### Worked example: band gap, volume per atom and effective hole mass of crystals that contain selenium

The table holds calculated band gap, volume per atom and effective hole mass for 17 crystals that contain selenium. The method was r2SCAN, and the program was the unnamed code.

```
crystal               band gap (eV)  volume per atom (Å³)  hole mass (mₑ)
Li2Se (antifluorite)           3.48                17.867            0.61
Zn3CdSeS3 (R3m)                2.00                21.699            0.41
ZnAu2SiSe2S2 (C2)              1.02                22.325            0.78
BaZnSeO (Pm)                   1.34                22.608            0.65
LiAl3As2Se2 (P-4m2)            2.26                22.974            0.47
BeCd2Se2S (I-4m2)              1.72                23.444            0.35
Zn3HgSe4 (Cm)                  0.97                24.324            0.26
Zn5Te2Se2S (R3m)               0.93                24.359            0.27
Mg2CdSeS2 (Cmc2_1)             2.95                24.630            0.69
Ga2CuAgTe2SeS (P1)             0.68                25.113            0.24
GaCd2AgSe3S (Cm)               1.02                25.933            0.33
Cd2HgSeS2 (Cm)                 0.71                26.704            0.21
Mg3CdSe4 (P-43m)               2.62                26.895            0.49
ZnAg2GeTe2Se2 (P1)             0.54                27.565            0.17
Mg2Cd2TeSe3 (P3m1)             1.50                29.279            0.49
NaLiIn2Se4 (C222_1)            1.97                29.683            0.69
ZnCd3Te2Se2 (Fmm2)             0.99                30.220            0.23
```

Of all the crystals, ZnAu2SiSe2S2 has the largest effective hole mass. It is 0.78 mₑ. At the other end stands ZnAg2GeTe2Se2, with 0.17 mₑ. Crystals with a larger effective hole mass mostly have a larger band gap as well. Compare ZnAu2SiSe2S2 and LiAl3As2Se2. The effective hole mass is larger for ZnAu2SiSe2S2, 0.78 mₑ against 0.47 mₑ. Still, the band gap of ZnAu2SiSe2S2 is smaller, 1.02 eV against 2.26 eV. Now group the crystals. Those that contain silver number 3. Their effective hole mass averages 0.25 mₑ, against 0.47 mₑ for the others.